# Calculated volume per atom and static permittivity across crystals of space group Cm

The unnamed code was used to compute the volume per atom and static permittivity of 10 crystals of space group Cm with r2SCAN. The table collects the results. No calculation went into the mean atomic mass. The formula determines it.

```
crystal      volume per atom (Å³)  mean atomic mass (u)  static relative permittivity
ScAlO3                       10.7                    24                          18.0
ScGaO3                       11.2                    33                          16.5
BaSrTi2O6                    12.5                    42                          68.9
ScInO3                       12.6                    42                          17.2
ZrHfGe2O8                    12.6                    45                          12.4
MgZn4S2O3                    14.6                    40                           9.1
La4C4S3O                     21.8                    60                          16.6
Al2GaInAsP3                  22.2                    51                          11.1
MgCd5S6                      24.9                    65                           8.5
Na3Y3Se5S                    25.1                    64                          12.8
```

The volume per atom and the static permittivity tend to move in opposite directions. Where the volume per atom is larger, the static permittivity is usually lower. Not every crystal fits. Na3Y3Se5S has a larger volume per atom than MgZn4S2O3, 25.1 Å³ against 14.6 Å³. Yet its static permittivity is higher, 12.8 against 9.1. Take the series ScAlO3 18.0, ScGaO3 16.5, ScInO3 17.2. One element goes down its group, but the static permittivity follows no steady direction. The static permittivity ranges from 8.5 for MgCd5S6 up to 68.9 for BaSrTi2O6. By volume per atom, BaSrTi2O6 and ScInO3 are almost twins, at 12.5 Å³ and 12.6 Å³. By static permittivity they are not. It is 68.9 for BaSrTi2O6 and 17.2 for ScInO3.